**Computed values of minimum direct gaps for crystals that contain tin**

I used GPAW with r2SCAN to calculate the minimum direct gaps for 13 crystals that contain tin. The table gives the values I obtained. The mean atomic mass follows from the formula of each crystal and was not obtained from the calculations.

```
crystal         structure  minimum direct gap (eV)  mean atomic mass (u)
SnTe2O6              Pa-3                     4.41                    52
SiGeSnO6               P2                     3.64                    35
Mg2GeSnO6              R3                     3.42                    34
HfSnO4             Pmn2_1                     3.09                    60
BaTi2SnO6          P4/mmm                     1.80                    45
TiNiSn       half-Heusler                     1.38                    75
Ge4SnC               P2_1                     0.71                    70
Si7Sn                  Cm                     0.57                    39
SnPb3Te2Se2          C2/m                     0.54                   144
TiSn3Se2S6             C2                     0.51                    63
HgSnTeSe             Ima2                     0.47                   131
SnPbTe2              Pmm2                     0.35                   145
Rb2SnI6             Fm-3m                     0.35                   117
```

If I only take the 5 crystals that contain oxygen, the mean minimum direct gap is 3.27 eV. The other crystals give a mean of 0.61 eV. In general I found that a larger minimum direct gap goes together with a lower mean atomic mass, but not in every case. I noticed at least one case that does not fit. With 3.09 eV, the minimum direct gap of HfSnO4 is larger than the 0.57 eV of Si7Sn, but the mean atomic mass of HfSnO4 is higher, at 60 u against 39 u. A further exception in my data is SnTe2O6 compared with Mg2GeSnO6. Although the minimum direct gap of SnTe2O6 is larger (4.41 eV, against 3.42 eV for Mg2GeSnO6), its mean atomic mass is higher, at 52 u compared with 34 u.